**Point defects in crystals that contain oxygen: change in volume per atom and distance to the site's neighbours**

The table lists 11 point defects in crystals that contain oxygen with their change in volume per atom and distance to the site's neighbours. All values were calculated with SevenNet-0 in SevenNet.

```
crystal    crystal structure                                               defect  change in volume (%)  mean distance to neighbours (Å)
HfSiO4                 F-43m                           Bi-doped, cell of 24 atoms                 −1.56                           2.1489
YAlO3                    R32                                              16.7% N                  1.69                           2.1178
Mg2NbAlO6                 R3                                               25% Au                  3.94                           2.4663
MgZnW2O8                  P2                            F-doped, cell of 24 atoms                  0.97                           2.1861
NiCO3                   R-3c                           Cu-doped, cell of 40 atoms                  0.00                           2.1015
Nb2Cu3O8                 P-1                           Ti-doped, cell of 26 atoms                 −1.64                           2.0266
MgZn3O4                 Amm2                           Cu-doped, cell of 32 atoms                 −0.20                           2.0130
Mg3ZnO4                   Cm  8.33% Al, −1.5% biaxial strain in the (11-20) plane                 −0.13                           1.8110
NbFeO4                 I-4m2                           Zn-doped, cell of 48 atoms                  0.32                           2.1288
HfO2                I4_1/amd                           Pd-doped, cell of 30 atoms                 −0.76                           2.0660
MgZnO2                  Pmm2                                             8.33% Bi                  4.70                           2.3390
```

The table shows a trend. When the change in volume per atom is larger, the distance to the site's neighbours is mostly larger too. Compare Cu-doped NiCO3 and Bi-doped HfSiO4: change in volume per atom 0.00 % and −1.56 %, distance to the site's neighbours 2.1015 Å and 2.1489 Å. Here the crystal with the larger change in volume per atom has the smaller distance to the site's neighbours, against the trend.

Compare Mg3ZnO4 with 8.33% Al with Ti-doped Nb2Cu3O8 as well. Their changes in volume per atom are −0.13 % and −1.64 %, so the change in volume per atom of Mg3ZnO4 with 8.33% Al is larger. Their distances to the site's neighbours are 1.8110 Å and 2.0266 Å. The distance to the site's neighbours of Mg3ZnO4 with 8.33% Al is thus smaller, which again goes against the trend. Split the table in two. The 5 crystals that contain magnesium have a mean change in volume per atom of 1.86 %. The remaining ones average −0.33 %. The change in volume per atom is largest for MgZnO2 with 8.33% Bi (4.70 %) and smallest for Ti-doped Nb2Cu3O8 (−1.64 %).